Calculated distance to the site's neighbours, change in volume per atom and substitution energy for rhodium-doped crystals

This page collects calculated distance to the site's neighbours, change in volume per atom and substitution energy for 11 rhodium-doped crystals. The calculations used PET-OMat-S in UPET 0.3.1.

| crystal | crystal structure | defect | mean distance to neighbours (Å) | change in volume (%) | substitution energy (eV) |
|---|---|---|---|---|---|
| Au | fcc | Rh-doped, cell of 27 atoms | 2.9039 | -1.001 | 0.23 |
| SrTiO3 | I4/mcm | Rh-doped, cell of 40 atoms | 2.7724 | -1.108 | 8.74 |
| Cu3Pt | Cu3Au type | Rh-doped, cell of 32 atoms | 2.6545 | 0.667 | 0.63 |
| YNi2 | cubic Laves | Rh-doped, cell of 24 atoms | 2.5963 | 0.994 | -0.57 |
| Cu | fcc | Rh-doped, cell of 27 atoms | 2.5846 | 1.056 | 0.04 |
| GaSb | zinc blende | Rh-doped, cell of 32 atoms | 2.5666 | -0.789 | 0.97 |
| Al6Co2Ni3Ir | I4/mmm | Rh-doped, cell of 24 atoms | 2.5407 | 1.110 | -0.80 |
| HfO2 | P2_1/c | Rh-doped, cell of 24 atoms | 2.1746 | -0.440 | 9.77 |
| IrO2 | P4_2/mnm | Rh-doped, cell of 24 atoms | 2.0101 | -0.339 | -0.33 |
| LiNbO3 | R3c | Rh-doped, cell of 40 atoms | 1.9877 | -1.196 | 7.91 |
| LiTaO3 | R3c | Rh-doped, cell of 40 atoms | 1.9844 | -0.755 | 8.99 |

The substitution energy ranges from -0.80 eV for Rh-doped Al6Co2Ni3Ir to 9.77 eV for Rh-doped HfO2. The change in volume per atom and the substitution energy tend to move in opposite directions.

An example against the trend: Rh-doped HfO2 has a change in volume per atom of -0.440 %, Rh-doped Au one of -1.001 %. The substitution energy of Rh-doped HfO2 is 9.77 eV, which is higher than 0.23 eV for Rh-doped Au. Averaged over the 5 crystals that contain oxygen, the substitution energy is 7.02 eV. For the rest it is 0.08 eV. We treat the defects as neutral. Defect energies refer to exchange of atoms with the pure elements.